Density of states at the Fermi level and mean nearest-neighbour distance computed for crystals of four elements

What follows is a table of density of states at the Fermi level and mean nearest-neighbour distance for 12 crystals of four elements, computed with PBEsol in VASP. The mean atomic mass column did not need any calculation, since it comes straight from the chemical formula.

```json
[
  {"crystal": "SrHfBi2Sb4", "structure": "P4/mmm", "DOS at the Fermi level (states/eV per atom)": 0.72, "mean nearest-neighbour distance (Å)": 3.226, "mean atomic mass (u)": 146.39},
  {"crystal": "Ta3Ir3SiGe2", "structure": "P-6", "DOS at the Fermi level (states/eV per atom)": 0.87, "mean nearest-neighbour distance (Å)": 2.501, "mean atomic mass (u)": 143.65},
  {"crystal": "Ta3Ni3SiGe2", "structure": "P-6", "DOS at the Fermi level (states/eV per atom)": 0.85, "mean nearest-neighbour distance (Å)": 2.436, "mean atomic mass (u)": 99.14},
  {"crystal": "TaMoSi2Ge2", "structure": "Cm", "DOS at the Fermi level (states/eV per atom)": 0.27, "mean nearest-neighbour distance (Å)": 2.644, "mean atomic mass (u)": 79.72},
  {"crystal": "TaNbSi2Ge2", "structure": "Cm", "DOS at the Fermi level (states/eV per atom)": 0.29, "mean nearest-neighbour distance (Å)": 2.686, "mean atomic mass (u)": 79.21},
  {"crystal": "Cs2HgBiF6", "structure": "Fm-3m", "DOS at the Fermi level (states/eV per atom)": 0.35, "mean nearest-neighbour distance (Å)": 2.500, "mean atomic mass (u)": 78.94},
  {"crystal": "WMoSi3Ge", "structure": "P4mm", "DOS at the Fermi level (states/eV per atom)": 0.10, "mean nearest-neighbour distance (Å)": 2.594, "mean atomic mass (u)": 72.78},
  {"crystal": "BaSrW2O6", "structure": "P4/mmm", "DOS at the Fermi level (states/eV per atom)": 0.32, "mean nearest-neighbour distance (Å)": 2.159, "mean atomic mass (u)": 68.86},
  {"crystal": "FeMoAsP", "structure": "P3m1", "DOS at the Fermi level (states/eV per atom)": 0.65, "mean nearest-neighbour distance (Å)": 2.319, "mean atomic mass (u)": 64.42},
  {"crystal": "CoPdSi2Ge2", "structure": "R-3m", "DOS at the Fermi level (states/eV per atom)": 0.26, "mean nearest-neighbour distance (Å)": 2.366, "mean atomic mass (u)": 61.13},
  {"crystal": "La2ScTiO6", "structure": "R-3", "DOS at the Fermi level (states/eV per atom)": 0.25, "mean nearest-neighbour distance (Å)": 2.089, "mean atomic mass (u)": 46.66},
  {"crystal": "Y2TiCoO6", "structure": "Fm-3m", "DOS at the Fermi level (states/eV per atom)": 0.24, "mean nearest-neighbour distance (Å)": 2.031, "mean atomic mass (u)": 38.06}
]
```

Of the crystals in the table, Ta3Ir3SiGe2 has the highest density of states at the Fermi level (0.87 states/eV per atom) and WMoSi3Ge the lowest density of states at the Fermi level (0.10 states/eV per atom). As a rough guide, the crystals whose mean atomic mass is higher are mostly also the ones whose density of states at the Fermi level is higher. The tendency does not hold for TaMoSi2Ge2 and FeMoAsP. Although TaMoSi2Ge2 has a higher mean atomic mass (79.72 u against 64.42 u), its density of states at the Fermi level (0.27 states/eV per atom) is lower than that of FeMoAsP (0.65 states/eV per atom).